The surface energy and density of states near the Fermi level of films that contain tungsten from calculation

For 18 films that contain tungsten, the surface energy and density of states near the Fermi level were computed at the PBE level with CP2K. The values are given in the table.

\begin{tabular}{lrrrr}
\hline
crystal & crystal structure & film & surface energy (J/m²) & DOS within 0.2 eV of the Fermi level (states/eV per atom) \\
\hline
ZrTiW2N2(010) & Amm2 & 3.5 Å & 2.5 & 1.04 \\
WMo2(010) & Fmmm & 4.5 Å & 2.8 & 1.03 \\
WMo(001) & Imma & 8.9 Å & 3.1 & 0.87 \\
W2Mo(010) & Fmmm & 9.0 Å & 3.2 & 0.85 \\
WMoN(110) & I4\_1md & 6.0 Å & 2.7 & 0.81 \\
HfWN2(11-20) & P-6m2 & 4.4 Å & 2.5 & 0.80 \\
Ta2W2Mo(110) & I4mm & 9.1 Å & 2.9 & 0.74 \\
RuWO4(100) & Cmmm & 10.2 Å & 1.5 & 0.66 \\
WMoSi3Ge(010) & Amm2 & 6.9 Å & 2.1 & 0.65 \\
WGe2(110) & I4/mmm & 9.4 Å & 1.6 & 0.64 \\
VWSi4(100) & C2/m & 11.8 Å & 2.3 & 0.63 \\
WSiGe(001) & Cmcm & 9.3 Å & 1.9 & 0.58 \\
ZrWSi2(010) & Pmc2\_1 & 5.0 Å & 1.9 & 0.51 \\
HfWO4(010) & Cmmm & 3.5 Å & 1.1 & 0.51 \\
NbWO4(010) & Cmmm & 14.2 Å & 1.0 & 0.48 \\
TaWO4(100) & Cmmm & 14.0 Å & 1.2 & 0.47 \\
WMoSi4(100) & C2/m & 11.8 Å & 2.4 & 0.43 \\
WMoN2(110) & I4mm & 6.0 Å & 1.7 & 0.34 \\
\hline
\end{tabular}

Of the crystals listed, ZrTiW2N2(010) had the highest density of states near the Fermi level (1.04 states/eV per atom) and WMoN2(110) the lowest (0.34 states/eV per atom). Across the table, the surface energy and the density of states near the Fermi level mostly increased together. One deviation concerned WMoSi4(100) and RuWO4(100). Although WMoSi4(100) had the higher surface energy, with 2.4 J/m² against 1.5 J/m², its density of states near the Fermi level (0.43 states/eV per atom) was lower than that of RuWO4(100) (0.66 states/eV per atom).